**Table of crystals that contain tin with phonon-limited resistivity at 300 K, electron–phonon coupling constant and basal-plane Drude plasma energy**

I computed phonon-limited resistivity at 300 K, electron–phonon coupling constant and basal-plane Drude plasma energy for 16 crystals that contain tin with r2SCAN, using the unnamed code. The results are in the table.

```
crystal,resistivity from phonons at 300 K (μΩ cm),electron–phonon coupling λ,basal-plane Drude plasma energy (eV)
PdSn (NiAs type),12,0.5,7.9
AuPdSn2 (P-3m1),12,0.5,7.3
SnSb (I4mm),11,0.4,8.2
In2Cu2SnSb (P-4m2),11,0.4,6.5
InCuSn (R-3m),8,0.4,7.3
SnAs (I4mm),10,0.4,8.6
SnP (I4mm),9,0.4,8.8
NiAuSnSb (P3m1),13,0.4,6.4
Cu2Sn (P4/nmm),6,0.4,8.5
CoAuSn2 (P-3m1),11,0.3,6.8
NiAuPdSn (P3m1),15,0.3,5.1
NiSn (NiAs type),6,0.3,7.9
SrMg2InSn (I4mm),15,0.2,4.5
In2Ni3Sn (P6/mmm),9,0.2,3.7
Ni3AuSn2 (P6/mmm),10,0.2,3.6
InNi3Sn2 (P6/mmm),8,0.1,3.1
```

Where the electron–phonon coupling constant is larger, the basal-plane Drude plasma energy is mostly higher as well. NiAuSnSb and NiSn go against this. NiAuSnSb has the larger electron–phonon coupling constant (0.4 against 0.3), yet its basal-plane Drude plasma energy is lower: 6.4 eV against 7.9 eV.